Values of defect formation energy and density of states near the Fermi level for 11 point defects in crystals that contain zirconium follow. They were calculated with PBE in CP2K.

<table>
<tr><th>crystal</th><th>crystal structure</th><th>defect</th><th>defect formation energy (eV)</th><th>DOS within 0.4 eV of the Fermi level (states/eV per atom)</th></tr>
<tr><td>ZrTiN2</td><td>R-3m</td><td>Zr-on-Ti antisite, cell of 32 atoms</td><td>0.09</td><td>0.36</td></tr>
<tr><td>Zr2NbMoC4</td><td>C2/m</td><td>C vacancy (next to 2 Mo, 1 Nb and 3 Zr), cell of 31 atoms</td><td>-0.12</td><td>0.35</td></tr>
<tr><td>ZrN</td><td>I4/mmm</td><td>H interstitial, +3% biaxial strain in the (001) plane, cell of 33 atoms</td><td>1.26</td><td>0.33</td></tr>
<tr><td>ZrSi2</td><td>Fddd</td><td>N interstitial, cell of 37 atoms</td><td>0.14</td><td>0.32</td></tr>
<tr><td>ZrOs</td><td>CsCl type</td><td>Os vacancy, cell of 31 atoms</td><td>0.24</td><td>0.31</td></tr>
<tr><td>Ba2ZrNbO6</td><td>Fm-3m</td><td>Zr-on-Ba antisite, cell of 30 atoms</td><td>3.68</td><td>0.28</td></tr>
<tr><td>ZrHf3CN3</td><td>R3m</td><td>Zr-on-Hf antisite (site 3 of 3), cell of 32 atoms</td><td>0.24</td><td>0.28</td></tr>
<tr><td>ZrTaC2</td><td>R-3m</td><td>N interstitial, cell of 29 atoms</td><td>3.41</td><td>0.27</td></tr>
<tr><td>Zr3CN2</td><td>C2/m</td><td>N interstitial, cell of 25 atoms</td><td>2.60</td><td>0.26</td></tr>
<tr><td>Zr2HfN3</td><td>P2/m</td><td>N interstitial, cell of 25 atoms</td><td>2.60</td><td>0.26</td></tr>
<tr><td>ZrSiC2</td><td>Pmc2_1</td><td>C-on-Si antisite, cell of 32 atoms</td><td>2.65</td><td>0.06</td></tr>
</table>

At 3.68 eV, the defect formation energy of the Zr-on-Ba antisite in Ba2ZrNbO6 is the highest defect formation energy in the table. At -0.12 eV, that of the C vacancy in Zr2NbMoC4 is the lowest defect formation energy. As the density of states near the Fermi level rises, the defect formation energy mostly falls. The Zr-on-Ba antisite in Ba2ZrNbO6 is an exception: its density of states near the Fermi level is higher than that of the N interstitial in Zr3CN2 (0.28 states/eV per atom against 0.26 states/eV per atom), yet its defect formation energy is higher (3.68 eV against 2.60 eV).

Each defect is neutral, and its energy assumes exchange of atoms with the pure elements.